The table lists change in volume per atom, maximum gap near the Fermi level and distance to the site's neighbours for 6 lithium-doped crystals. All values were calculated with LDA in VASP 6.6.1.

```
crystal  crystal structure                                                                defect  change in volume (%)  max. gap near the Fermi level (eV)  mean distance to neighbours (Å)
Mg2ZnO3              P-3m1  Li-doped, +1.2% biaxial strain in the (0001) plane, cell of 24 atoms                 −0.37                                 3.4                            2.149
MgZn5O6                 R3                                            Li-doped, cell of 48 atoms                 −0.74                                 1.4                            1.941
MgZn2O3                 Cm                                            Li-doped, cell of 36 atoms                 −0.92                                 1.7                            1.952
NaNbO3                 R3c                                            Li-doped, cell of 40 atoms                 −0.93                                 2.8                            2.237
MgHgS2                 R3m                                            Li-doped, cell of 28 atoms                 −1.31                                 0.8                            2.379
NaGe3P3             Pmc2_1                                            Li-doped, cell of 28 atoms                 −2.60                                 0.8                            2.852
```

For the distance to the site's neighbours, Li-doped MgZn5O6 marks the low end of the table and Li-doped NaGe3P3 the high end. As a tendency, a larger change in volume per atom goes with a smaller distance to the site's neighbours. One exception involves Li-doped Mg2ZnO3 and Li-doped MgZn5O6. Of the two, Li-doped Mg2ZnO3 has the larger change in volume per atom, −0.37 % to −0.74 %. Its distance to the site's neighbours, at 2.149 Å, is larger than the 1.941 Å of Li-doped MgZn5O6. The 3 crystals that contain zinc have a mean distance to the site's neighbours of 2.014 Å. The others average 2.489 Å.